Crystals that contain carbon: elastic constant C44, elastic constant C33 and density

We report here the elastic constant C44, elastic constant C33 and density of 7 crystals that contain carbon, each calculated with SevenNet-0 in SevenNet 0.13.0.

```
crystal  structure  C44 (GPa)  C33 (GPa)  density (g/cm³)
K5AuCS         R3m       0.01       0.80            2.238
Nb6AsC5      P-31m      25.39     290.19            7.575
Si3SnC2       P3m1      30.94     200.74            4.033
Nb2GeC        R-3m      62.69     250.86            7.649
TiCrC         P3m1      65.93     232.71            5.379
ZrHfCN      P4/mmm     107.38     506.06            9.862
Zr3CN2       P-3m1     125.56     378.22            6.889
```

Crystals with a higher elastic constant C33 tend to have a higher density as well. One departure from this trend involves Zr3CN2 and Nb2GeC: although the elastic constant C33 of Zr3CN2 is higher (378.22 GPa versus 250.86 GPa), its density, 6.889 g/cm³, is lower than that of Nb2GeC, 7.649 g/cm³. At 9.862 g/cm³, the density of ZrHfCN is the highest in the table. That of K5AuCS, 2.238 g/cm³, is the lowest.